For 10 crystals that contain oxygen, the density, band gap and mean nearest-neighbour distance below were calculated with LDA in SIESTA. The mean atomic mass is not a calculated result but follows from the formula.

| crystal | density (g/cm³) | band gap (eV) | mean nearest-neighbour distance (Å) | mean atomic mass (u) |
|---|---|---|---|---|
| KNbO3 (cubic perovskite) | 4.81 | 1.43 | 2.145 | 36.0 |
| KTaO3 (Cmmm) | 6.93 | 2.05 | 2.111 | 53.6 |
| LiRhO2 (R-3m) | 6.54 | 1.38 | 2.061 | 35.5 |
| NbAlO4 (C2/m) | 4.41 | 3.43 | 1.850 | 30.6 |
| Ba2HfO4 (I4/mmm) | 7.67 | 3.36 | 2.218 | 73.9 |
| AlIrSb2O6 (Pmm2) | 8.07 | 0.00 | 1.966 | 55.9 |
| Cr2Cu6BrClO8 (P4mm) | 5.66 | 0.00 | 1.901 | 40.5 |
| YNbO4 (P2_1/c) | 5.36 | 2.09 | 1.996 | 41.0 |
| WMoO6 (P4/mmm) | 5.77 | 0.00 | 1.890 | 47.0 |
| WO2 (P2_1/c) | 12.32 | 0.00 | 2.016 | 71.9 |

As a rule, a higher density goes with a higher mean atomic mass in this table. One exception: LiRhO2 has a higher density than YNbO4 (6.54 g/cm³ against 5.36 g/cm³), while its mean atomic mass is lower (35.5 u against 41.0 u). YNbO4 has heavier atoms than LiRhO2 but is still less dense. The cause is the larger room each atom of YNbO4 takes up, 12.7 Å³ compared with 9.0 Å³. Averaged over the 3 crystals that contain niobium, the density is 4.86 g/cm³. The remaining crystals average 7.57 g/cm³. The highest density belongs to WO2, the lowest to NbAlO4. Measured volumes are usually slightly larger than those from LDA, so the densities here are likely slightly high.